Below are the maximum zone-centre phonon frequency without LO shift, transverse speed of sound and Poisson's ratio of 8 crystals that contain aluminium. Every value was computed with PBE using VASP.

```
crystal	structure	max. phonon at Γ, no LO shift (cm⁻¹)	transverse speed of sound (km/s)	Poisson's ratio
LiAlTe2	R-3m	329.25	2.253	0.224
VAlFe2	Heusler	375.15	4.509	0.240
AlGa2N3	P3m1	728.42	4.620	0.248
Al4Co3Rh	Im-3m	392.79	4.018	0.255
Al3BiSbP	P3m1	401.72	2.482	0.277
ScAlGa2O6	R3	651.92	4.198	0.300
TiAlCu2	P4/mmm	321.05	2.872	0.326
TaNb2AlW4	P4/mmm	283.48	2.284	0.351
```

Broadly speaking, crystals whose transverse speed of sound is higher mostly have a higher maximum zone-centre phonon frequency without LO shift too. One exception is VAlFe2 against Al3BiSbP: VAlFe2 has the higher transverse speed of sound (4.509 km/s against 2.482 km/s), yet its maximum zone-centre phonon frequency without LO shift is lower, at 375.15 cm⁻¹ compared with 401.72 cm⁻¹.